Below are maximum atomic spin moment and volume per atom for 9 crystals that contain chromium. All numbers come from our own r2SCAN calculations in VASP 6.6.1.

\begin{tabular}{lrrr}
\hline
crystal & structure & max. spin moment of an atom (μB) & volume per atom (Å³) \\
\hline
LaCrTeO6 & P-31c & 2.827 & 13.4 \\
NbCrF6 & I4/mmm & 3.721 & 17.1 \\
CrN & rock salt & 2.870 & 9.2 \\
CrSbO3 & R3c & 2.786 & 12.4 \\
TiTa2CrO8 & Imm2 & 2.971 & 11.1 \\
Ti3CrCN3 & Cm & 2.417 & 9.5 \\
Cr2SbTe & P-6m2 & 3.668 & 22.3 \\
Cr2O3 & R-3c & 2.795 & 9.7 \\
MnCrCo2Ge2 & P-3m1 & 3.567 & 12.7 \\
\hline
\end{tabular}

- For the maximum atomic spin moment, NbCrF6 leads the table with 3.721 μB, and Ti3CrCN3 comes last with 2.417 μB.
- The volume per atom and the maximum atomic spin moment tend to rise together here: a larger volume per atom usually comes with a larger maximum atomic spin moment.
- Not every pair follows the pattern. For CrSbO3 and CrN, the volumes per atom are 12.4 Å³ and 9.2 Å³, so CrSbO3 has the larger volume per atom, yet the maximum atomic spin moments are 2.786 μB and 2.870 μB, and the maximum atomic spin moment of CrSbO3 is the smaller one.
- The comparison of LaCrTeO6 with TiTa2CrO8 yields a further exception. Here LaCrTeO6 shows the larger volume per atom, 13.4 Å³ against 11.1 Å³ for TiTa2CrO8, and still its maximum atomic spin moment is smaller, namely 2.827 μB rather than 2.971 μB.
- Among these crystals, 4 contain oxygen. Their maximum atomic spin moment averages 2.845 μB, while the rest average 3.249 μB.